## Results for films that contain aluminium: electron affinity, band gap and ionisation energy

This table summarises the electron affinity, band gap and ionisation energy of 6 films that contain aluminium. Each value comes from a revPBE calculation run in Quantum ESPRESSO. All structures were first relaxed with PBE and then used unchanged in the calculations.

| crystal | crystal structure | film | electron affinity (eV) | band gap (eV) | ionisation energy (eV) |
|---|---|---|---|---|---|
| AlGaO3(100) | – | 12 Å, Al at the surface | 3.6 | 3.1 | 6.7 |
| ScAlGa2O6(100) | – | 12 Å, Sc at the surface | 2.9 | 3.4 | 6.4 |
| Al2PN(11-20) | R3m | 7.0 Å | 3.8 | 1.4 | 5.2 |
| AlBSbAs(11-20) | R3m | 3.9 Å | 3.9 | 1.3 | 5.2 |
| AlBN2(11-20) | R3m | 8.6 Å | 2.4 | 2.5 | 4.9 |
| AlGa2SbP2(010) | – | 12 Å, Sb at the surface | 3.9 | 0.2 | 4.2 |

Of the crystals listed, AlGaO3(100) has the highest ionisation energy (6.7 eV) and AlGa2SbP2(010) the lowest (4.2 eV). As a rule, though not in every case, the ionisation energy is higher where the band gap is larger. For AlBN2(11-20) and AlBSbAs(11-20) the pattern is reversed: AlBN2(11-20) has the larger band gap (2.5 eV vs 1.3 eV) but the lower ionisation energy (4.9 eV vs 5.2 eV).